# A look at minimum direct gap and electron affinity in films that contain chlorine

What follows are the calculated minimum direct gap and electron affinity of 11 films that contain chlorine. The method was PBEsol, and the program was VASP. Before these calculations, the structures had already been relaxed with PBE.

| crystal | crystal structure | film | minimum direct gap (eV) | electron affinity (eV) |
|---|---|---|---|---|
| Cs2BrCl(10-10) | R-3m | 7.4 Å | 3.70 | 1.37 |
| Na3ICl2(11-20) | P-3m1 | 8.5 Å | 3.36 | 2.30 |
| Cs2TeCl6(111) | Fm-3m | 6.2 Å | 3.03 | 3.31 |
| Na5I2Cl3(100) | C2/m | 18.4 Å | 3.46 | 3.13 |
| AgCl(001) | rock salt | 5.6 Å | 2.21 | 4.57 |
| K2PtCl6(111) | Fm-3m | 17.3 Å | 1.83 | 4.85 |
| CuAgCl2(11-20) | P3m1 | 3.9 Å | 1.41 | 3.81 |
| Pb2ClOF(110) | Cmme | 10.6 Å | 2.67 | 3.05 |
| CsTlBrCl(110) | P4mm | 13.7 Å | 3.26 | 1.96 |
| CsCl(110) | rock salt | 12.5 Å | 4.12 | 1.33 |
| CuCl(10-10) | wurtzite | 6.6 Å | 1.15 | 4.08 |

- CsCl(110) has the largest minimum direct gap in the table. The smallest belongs to CuCl(10-10).
- There is a clear tendency here. The minimum direct gap is usually smaller when the electron affinity is larger.
- Na5I2Cl3(100) and CsTlBrCl(110) break the pattern. The electron affinity of Na5I2Cl3(100), 3.13 eV, is larger than the 1.96 eV of CsTlBrCl(110). Even so, its minimum direct gap is larger: 3.46 eV against 3.26 eV.
- Among the crystals, 4 contain caesium. Their mean minimum direct gap is 3.53 eV, compared with 2.30 eV for the others.